A table of germanium-doped crystals that contain selenium with their distance to the site's neighbours, substitution energy and change in volume per atom

The table covers 11 germanium-doped crystals that contain selenium. Its columns give the distance to the site's neighbours, substitution energy and change in volume per atom, computed with PBE+D3(BJ) in GPAW 26.7.0.

```
crystal     crystal structure                                                                defect  mean distance to neighbours (Å)  substitution energy (eV)  change in volume (%)
Ga3InSe2S2               P3m1                                            Ge-doped, cell of 32 atoms                             2.46                     1.353                -0.537
GaInTeSe                P-6m2  Ge-doped, −0.5% biaxial strain in the (0001) plane, cell of 32 atoms                             2.59                     1.252                 0.114
Al3Ga5Se8                P3m1                                            Ge-doped, cell of 48 atoms                             2.58                     1.737                 0.306
GaSe                 P6_3/mmc  Ge-doped, −0.8% biaxial strain in the (0001) plane, cell of 32 atoms                             2.54                     1.553                -0.113
Ga8Se7S                    Cm                                            Ge-doped, cell of 32 atoms                             2.50                     1.546                 0.724
Ga2SeS                   P3m1                                            Ge-doped, cell of 32 atoms                             2.47                     1.677                 0.617
NbVSe4                  P-6m2                                            Ge-doped, cell of 24 atoms                             2.65                     3.811                 2.253
Ga3Te2Se                 C2/m                                            Ge-doped, cell of 36 atoms                             2.62                     1.209                 0.673
SnSe2               CdI2 type                                            Ge-doped, cell of 27 atoms                             2.61                     0.804                -1.222
Al4TeSeS2                P3m1                                            Ge-doped, cell of 32 atoms                             2.52                     1.580                -0.272
Ga4Te2SeS                P3m1                                            Ge-doped, cell of 32 atoms                             2.52                     1.348                 0.470
```

These crystals show no clear relation between change in volume per atom and distance to the site's neighbours. Of all the crystals here, Ge-doped NbVSe4 has the largest distance to the site's neighbours: 2.65 Å. At the other end sits Ge-doped Ga3InSe2S2, with 2.46 Å. For the 5 crystals that contain sulfur, the distance to the site's neighbours averages 2.49 Å. For all the others it averages 2.60 Å. These are neutral defects. The pure elements serve as the source and sink of atoms for their energies.